## Calculated volume per atom, effective hole mass and effective electron mass of crystals that contain molybdenum

Below are calculated volume per atom, effective hole mass and effective electron mass for 9 crystals that contain molybdenum. The method throughout is r2SCAN+D3(BJ), and the code is VASP 6.6.1.

| crystal | structure | volume per atom (Å³) | hole mass (mₑ) | electron mass (mₑ) |
|---|---|---|---|---|
| W3MoS12 | P4 | 23.8 | 1.634 | 0.404 |
| MoTeSe | P-6m2 | 22.8 | 0.974 | 0.644 |
| WMoTeSe3 | C2/m | 21.8 | 1.081 | 0.561 |
| MoSe2 | P6_3/mmc | 20.5 | 0.897 | 0.578 |
| W3MoTe2S6 | Pm | 20.0 | 0.860 | 0.644 |
| MoSeS | Pm | 19.2 | 0.818 | 0.659 |
| WMoSe2S2 | P-6m2 | 19.2 | 0.765 | 0.587 |
| W3MoS8 | P-6m2 | 17.9 | 0.684 | 0.652 |
| MoS2 | P6_3/mmc | 17.9 | 0.718 | 0.626 |

On the whole, the effective hole mass goes up as the volume per atom goes up. Expect some exceptions. Take MoTeSe (volume per atom 22.8 Å³, effective hole mass 0.974 mₑ) and WMoTeSe3 (volume per atom 21.8 Å³, effective hole mass 1.081 mₑ). The first has the larger volume per atom, but its effective hole mass is smaller, which goes against the trend. Split the table in two: the 6 crystals that contain sulfur average 19.7 Å³ in volume per atom, and the rest average 21.7 Å³.

Calculations of this kind do not tell us whether all of these crystals can be made, and some of them exist only on paper.